Using UPET with PET-OMat-S, the volume per atom and density were calculated for 9 crystals that contain oxygen, and the results are collected below. The values of mean atomic mass derive from the composition, not from the calculations.

| crystal | volume per atom (Å³) | density (g/cm³) | mean atomic mass (u) |
|---|---|---|---|
| V2AlGaO6 (R3) | 10.1 | 4.9 | 29.5 |
| ScZnAlO4 (R3m) | 11.1 | 4.3 | 28.8 |
| NiAgO2 (R-3m) | 12.0 | 6.9 | 49.6 |
| Ca2GeO4 (I4/mmm) | 12.1 | 4.3 | 31.0 |
| InCuW2O8 (C2/c) | 12.2 | 7.6 | 56.2 |
| YScO3 (P3m1) | 12.6 | 4.8 | 36.4 |
| BaTi2PbO6 (Amm2) | 13.3 | 6.7 | 53.6 |
| LaCoAsO (P4/nmm) | 17.2 | 7.0 | 72.2 |
| SnO2 (P1) | 27.6 | 3.0 | 50.2 |

Among the crystals listed, SnO2 has the largest volume per atom (27.6 Å³) and V2AlGaO6 the smallest (10.1 Å³). The table shows a tendency for volume per atom and mean atomic mass to increase together: where the volume per atom is larger, the mean atomic mass is mostly higher. The tendency does not hold for SnO2 compared with InCuW2O8. Although the volume per atom of SnO2 is larger, 27.6 Å³ as opposed to 12.2 Å³, its mean atomic mass of 50.2 u is lower than the 56.2 u of InCuW2O8.